A computational survey of minimum direct gaps in crystals of space group R-3m

Using FLEUR at the revPBE level, we have calculated the minimum direct gaps of 8 crystals of space group R-3m. The results are collected in the table below. Structural relaxation was carried out beforehand at the PBE level. Unlike the other columns, the mean atomic mass is determined by the formula and not by calculation.

```
crystal   minimum direct gap (eV)  mean atomic mass (u)
NaAlO2                       4.91                  20.5
Sc3AlN4                      1.56                  27.2
AlCuO2                       2.62                  30.6
Al3In2N5                     2.14                  38.1
AlAgO2                       2.97                  41.7
AlAuO2                       2.04                  64.0
HfSn3S8                      0.87                  65.9
Pb2TeSe                      0.69                 155.2
```

The mean atomic mass and the minimum direct gap broadly move in opposite directions: where the former is higher, the latter is usually smaller. AlAgO2 and Sc3AlN4 run counter to this tendency. The mean atomic mass of AlAgO2 (41.7 u) exceeds that of Sc3AlN4 (27.2 u), whereas the minimum direct gap of AlAgO2 (2.97 eV) is larger than that of Sc3AlN4 (1.56 eV). The series AlCuO2 2.62 eV, AlAgO2 2.97 eV, AlAuO2 2.04 eV differs only in one element, taken from successive rows of the same group, yet shows no monotonic trend in the minimum direct gap.